The table lists the density, formation energy and mean nearest-neighbour distance of 11 crystals of space group Pm that contain arsenic, calculated with PBEsol in the unnamed plane-wave code. Unlike the other columns, the mean atomic mass is not calculated but taken from the formula.

```
crystal      density (g/cm³)  formation energy (eV/atom)  mean atomic mass (u)  mean nearest-neighbour distance (Å)
Al5InAs3P3              3.51                       −0.44                 47.28                               2.4089
Al6In2As5N3             4.60                       −0.43                 50.51                               2.1276
Al2Ga4As3P3             4.20                       −0.40                 54.21                               2.3804
AlGa5As3P3              4.49                       −0.38                 57.77                               2.3889
Al2Ga4As5N              4.94                       −0.33                 60.12                               2.2664
In3B5As8                5.91                        0.28                 62.37                               2.1238
AlGa3SbAs2P             4.78                       −0.29                 67.34                               2.4351
Al2In2As3P              4.55                       −0.31                 67.42                               2.4669
Ga5Sb2AsP2              5.10                       −0.21                 72.90                               2.4449
Ga7InAs8                5.36                       −0.29                 75.14                               2.4563
Ga6Sb3As2P              5.33                       −0.19                 80.37                               2.4721
```

A higher formation energy mostly goes with a higher density in this table. The tendency does not hold for AlGa5As3P3 and Al6In2As5N3: AlGa5As3P3 has the higher formation energy, −0.38 eV/atom against −0.43 eV/atom, but a lower density, 4.49 g/cm³ against 4.60 g/cm³. In3B5As8 has the highest density in the table, 5.91 g/cm³, and Al5InAs3P3 the lowest, 3.51 g/cm³. A mean density of 4.44 g/cm³ is found for the 7 crystals that contain aluminium, and one of 5.42 g/cm³ for the others.